Comparing mean nearest-neighbour distance and minimum direct gap among crystals that contain silver

Here we look at 17 crystals that contain silver. Their mean nearest-neighbour distance and minimum direct gap, as listed below, are results of calculations with LDA, performed in CP2K 2026.2.

| crystal | mean nearest-neighbour distance (Å) | minimum direct gap (eV) |
|---|---|---|
| InAgAsCl (P3m1) | 2.5295 | 0.191 |
| CdAg2SiTe4 (I-42m) | 2.6161 | 0.234 |
| GaAgTe2 (I-42d) | 2.6486 | 0.248 |
| KAg2SbTe4 (I-42m) | 2.8270 | 0.349 |
| GaAgTeS (I2_12_12_1) | 2.4278 | 0.451 |
| Ag3SnP7 (P2_1/m) | 2.2900 | 0.505 |
| GaAgSeS (I2_12_12_1) | 2.3625 | 0.510 |
| AgBr (wurtzite) | 2.6311 | 0.727 |
| Ag4I3Cl (P3m1) | 2.7426 | 0.773 |
| YInAg2Te4 (I-4) | 2.7694 | 1.077 |
| Mg2GaAgSe4 (I-42m) | 2.4664 | 1.136 |
| Mg2AlAgSe4 (I-42m) | 2.4533 | 1.583 |
| Cs2TiAg2Se4 (P4_2/mcm) | 2.7121 | 1.583 |
| KAgBr2 (P-3m1) | 2.9219 | 2.147 |
| LaAgNCl (R3m) | 2.5624 | 2.380 |
| AgPN2 (I-42d) | 1.8106 | 2.804 |
| LaAgO2 (R-3m) | 2.1066 | 2.904 |

Among these crystals, the minimum direct gap is largest for LaAgO2 and smallest for InAgAsCl, with values of 2.904 eV and 0.191 eV respectively. The mean nearest-neighbour distance does not follow the minimum direct gap in any clear way here. Averaged over the 5 crystals that contain tellurium, the minimum direct gap comes to 0.472 eV, compared with 1.437 eV for the others.